### Crystals of space group P4/nmm that contain antimony: calculated elastic constant C11, lattice parameter a and density

Listed below are elastic constant C11, lattice parameter a and density for 8 crystals of space group P4/nmm that contain antimony. None of the values is measured, since all come from MACE-MPA-0 calculations in MACE 0.3.16.

```json
[
  {"crystal": "NaCaSb", "C11 (GPa)": 40, "a (Å)": 5.05, "density (g/cm³)": 3.0},
  {"crystal": "LaMgBiSb", "C11 (GPa)": 83, "a (Å)": 4.57, "density (g/cm³)": 7.0},
  {"crystal": "LaPdBiSb", "C11 (GPa)": 103, "a (Å)": 4.61, "density (g/cm³)": 8.8},
  {"crystal": "LaAgBiSb", "C11 (GPa)": 105, "a (Å)": 4.56, "density (g/cm³)": 8.6},
  {"crystal": "GdAuSb2", "C11 (GPa)": 108, "a (Å)": 4.44, "density (g/cm³)": 10.0},
  {"crystal": "YScSb", "C11 (GPa)": 108, "a (Å)": 4.35, "density (g/cm³)": 5.5},
  {"crystal": "PaSb2", "C11 (GPa)": 124, "a (Å)": 4.34, "density (g/cm³)": 9.6},
  {"crystal": "TaSiSb", "C11 (GPa)": 303, "a (Å)": 3.62, "density (g/cm³)": 10.0}
]
```

The data show a tendency for the elastic constant C11 and the density to move together. A crystal with a higher elastic constant C11 mostly has a higher density. A counterexample is found in YScSb and LaPdBiSb. With 108 GPa against 103 GPa, YScSb has the higher elastic constant C11. With 5.5 g/cm³ against 8.8 g/cm³, its density is still lower than that of LaPdBiSb. Such results say nothing about whether each crystal can actually be made. Some of the crystals have so far been described only on paper.